The work function and density of states near the Fermi level of 16 films that contain titanium were calculated with LDA, using VASP, and are given in the table. Relaxation of the structures was done earlier, with PBE.

| crystal | crystal structure | film | work function (eV) | DOS within 0.2 eV of the Fermi level (states/eV per atom) |
|---|---|---|---|---|
| Ti2AlGa(110) | Pmmm | 4.6 Å | 4.550 | 1.68 |
| TiSe(001) | – | 9 Å, Se at the surface | 4.271 | 1.20 |
| TiAl4(100) | C2/m | 3.6 Å | 4.584 | 1.10 |
| Ti2ZnPt(110) | P4mm | 9.1 Å | 4.613 | 0.85 |
| TiMoC(11-20) | P3m1 | 7.5 Å | 3.836 | 0.80 |
| TiTaSi4(001) | – | 9 Å, Ta at the surface | 4.431 | 0.68 |
| TiAlNi2(110) | Heusler | 6.3 Å | 4.427 | 0.66 |
| TiH2(110) | fluorite | 14.1 Å | 3.531 | 0.57 |
| TiGe2(010) | Fddd | 10.8 Å | 4.804 | 0.56 |
| TiN(110) | rock salt | 6.0 Å | 3.668 | 0.56 |
| ZrTiN2(11-20) | P-6m2 | 7.7 Å | 3.821 | 0.55 |
| ZrTi2N3(001) | Immm | 4.6 Å | 3.901 | 0.55 |
| TiAl4Cu(100) | P4/nmm | 8.1 Å | 3.912 | 0.53 |
| TiNbSi4(110) | F222 | 8.4 Å | 4.436 | 0.49 |
| TiSiN2(11-20) | R-3m | 8.3 Å | 4.462 | 0.40 |
| ZrTiC2(110) | P4/mmm | 6.8 Å | 4.339 | 0.28 |

The highest density of states near the Fermi level belongs to Ti2AlGa(110) (1.68 states/eV per atom), the lowest density of states near the Fermi level to ZrTiC2(110) (0.28 states/eV per atom). No clear relation between work function and density of states near the Fermi level shows in this table.